Table of elastic constant C33, maximum zone-centre phonon frequency without LO shift and elastic constant C44 for crystals of three elements

This table contains 14 crystals of three elements together with their elastic constant C33, maximum zone-centre phonon frequency without LO shift and elastic constant C44, each calculated with PBE as implemented in VASP 6.6.1.

| crystal | structure | C33 (GPa) | max. phonon at Γ, no LO shift (cm⁻¹) | C44 (GPa) |
|---|---|---|---|---|
| Rb2IBr | P4/mmm | 28.85 | 87.13 | 3 |
| Cd2TeSe | P-4m2 | 50.49 | 155.12 | 19 |
| SnPbTe2 | R-3m | 60.30 | 104.67 | 40 |
| SrMg2Sb2 | P-3m1 | 65.02 | 234.30 | 27 |
| HfWTe8 | P422 | 81.10 | 173.28 | 12 |
| LiAgO | I4/mmm | 90.44 | 593.39 | 15 |
| Zn4Te3Se | P3m1 | 92.50 | 208.74 | 19 |
| MgBe3O4 | I-42m | 232.68 | 786.24 | 142 |
| TiAlCo | P3m1 | 253.10 | 303.37 | 35 |
| ScAlO3 | R32 | 311.07 | 660.68 | 94 |
| Sc3InN4 | P4/mmm | 316.45 | 597.53 | 139 |
| YScN2 | P4/nmm | 334.94 | 597.62 | 135 |
| ZnSiN2 | R3m | 340.96 | 985.39 | 75 |
| Y2Sc3N5 | I4/mmm | 345.52 | 624.60 | 140 |

For most pairs of crystals in the table, the one with the higher elastic constant C33 also has the higher maximum zone-centre phonon frequency without LO shift. Compared with MgBe3O4, Sc3InN4 has a higher elastic constant C33 (316.45 GPa against 232.68 GPa) and nevertheless a lower maximum zone-centre phonon frequency without LO shift (597.53 cm⁻¹ against 786.24 cm⁻¹).